## Distance to the site's neighbours, substitution energy, maximum atomic spin moment and gap between filled and empty levels: values for point defects in crystals that contain gallium

The following entries cover 10 point defects in crystals that contain gallium. Their distance to the site's neighbours, substitution energy, maximum atomic spin moment and gap between filled and empty levels are calculated values, obtained with r2SCAN in the unnamed code.

```
crystal     crystal structure                      defect  mean distance to neighbours (Å)  substitution energy (eV)  max. spin moment of an atom (μB)  gap between filled and empty levels (eV)
Sr2TaGaO6                I4/m   N-doped, cell of 30 atoms                             2.02                      5.29                              0.62                                      0.61
InGaZnO4                  R3m  Cd-doped, cell of 28 atoms                             2.13                      4.06                              0.26                                      0.00
GaN                  wurtzite  Er-doped, cell of 36 atoms                             2.17                     -1.72                              2.94                                      2.24
LaGaO3                   R-3c  Hg-doped, cell of 30 atoms                             2.20                      6.94                              0.22                                      0.00
AlGa2N3                P6_3mc  Pb-doped, cell of 36 atoms                             2.26                      4.59                              0.21                                      0.17
ScGaO3                     Cm  Cd-doped, cell of 30 atoms                             2.31                      7.88                              0.23                                      0.00
Ga2S3                      Cc  As-doped, cell of 40 atoms                             2.43                      2.00                              0.40                                      0.49
Mg2GaCuSe4              I-42m  As-doped, cell of 40 atoms                             2.48                      2.07                              0.25                                      0.10
Ga2TeS2                I4_1md  Sb-doped, cell of 40 atoms                             2.63                      1.26                              0.38                                      1.20
Ga2Se3                     Cc  Hg-doped, cell of 50 atoms                             2.66                      1.89                              0.26                                      0.04
```

The maximum atomic spin moment is largest for Er-doped GaN and smallest for Pb-doped AlGa2N3, the two values being 2.94 μB and 0.21 μB. There is a general tendency for the maximum atomic spin moment to be larger in crystals with a larger gap between filled and empty levels. One exception is Pb-doped AlGa2N3: its gap between filled and empty levels of 0.17 eV is larger than the 0.00 eV of Cd-doped InGaZnO4, but its maximum atomic spin moment, 0.21 μB, is smaller than that of Cd-doped InGaZnO4, 0.26 μB. Only neutral defects are treated, and the energies refer to atoms exchanged with the pure elements.